### Calculated formation energies for crystals that contain titanium

Entries: 10 crystals that contain titanium. Columns: formation energies, as calculated with PBE in SIESTA 5.4.2. The mean atomic mass is not a calculated result. It follows from the formula.

| crystal | structure | mean atomic mass (u) | formation energy (eV/atom) |
|---|---|---|---|
| TiIr6SiGe5 | P-6m2 | 122 | -0.2081 |
| Ti2CdPb | Imma | 104 | 0.0552 |
| HfTiPb2O6 | Pmm2 | 74 | -2.5613 |
| TiNi2PdGe4 | Pm | 70 | -0.2332 |
| Ti2NiRu | P4/mmm | 64 | -0.5511 |
| TiNbSi2Ge2 | C2 | 57 | -0.4312 |
| ZrHf2TiO8 | I-42m | 52 | -3.4893 |
| TiNiSi | Pnma | 45 | -0.8563 |
| BaCaTiNbO6 | Pmmm | 41 | -3.0724 |
| TiNb2VO8 | C222 | 34 | -2.7657 |

Crystals with a higher formation energy mostly have a higher mean atomic mass. TiNbSi2Ge2 and HfTiPb2O6 run against this: TiNbSi2Ge2 has the higher formation energy (-0.4312 eV/atom against -2.5613 eV/atom), yet its mean atomic mass is lower, 57 u against 74 u. A further exception: TiNb2VO8 has the higher formation energy (-2.7657 eV/atom against -3.4893 eV/atom), yet its mean atomic mass is lower than that of ZrHf2TiO8 (34 u against 52 u). Mean formation energy: -2.9722 eV/atom for the 4 crystals that contain oxygen, -0.3708 eV/atom for the rest. Ti2CdPb has the highest formation energy (0.0552 eV/atom), ZrHf2TiO8 the lowest (-3.4893 eV/atom).